Calculated band gap and layer spacing of sheets that contain cadmium

The band gap and layer spacing given here for 14 sheets that contain cadmium were calculated, with PBE+D3(BJ) as the method and VASP as the code.

| crystal | form | band gap (eV) | layer spacing (Å) |
|---|---|---|---|
| CdF2 | turned 180°, F over Cd | 3.2 | 3.8702 |
| CdSn3O4 | 2 layers | 0.6 | 4.6286 |
| ZnCd2Cl6 | 2 layers | 3.8 | 5.8960 |
| HfCdCl6 | 2 layers | 3.7 | 5.9269 |
| ZnCdBr4 | 2 layers | 3.1 | 6.3034 |
| CdIBr | 4 layers | 1.6 | 6.5884 |
| CdI2 | parallel, I over a deeper I | 2.3 | 6.8624 |
| CdHgPCl | 3 layers | 0.0 | 7.0470 |
| Cd2AsBr | parallel, Cd over Br | 0.0 | 7.1446 |
| Cd2AsI | 3 layers | 0.0 | 7.5852 |
| CdPbTe2 | 2 layers | 0.8 | 8.3932 |
| CdSiS3 | 2 layers | 0.0 | 9.2203 |
| CdGe2SnTe2 | 2 layers | 0.0 | 12.0000 |
| Sc2CdSe4 | parallel, Se over Sc | 1.3 | 12.7785 |

As a rule, the band gap tends to be smaller where the layer spacing is larger. An example that does not fit is Sc2CdSe4, whose layer spacing (12.7785 Å) is larger than that of CdHgPCl (7.0470 Å), although its band gap (1.3 eV) is larger than that of CdHgPCl (0.0 eV). Sc2CdSe4 has the largest layer spacing in the table, 12.7785 Å, and CdF2 the smallest, 3.8702 Å.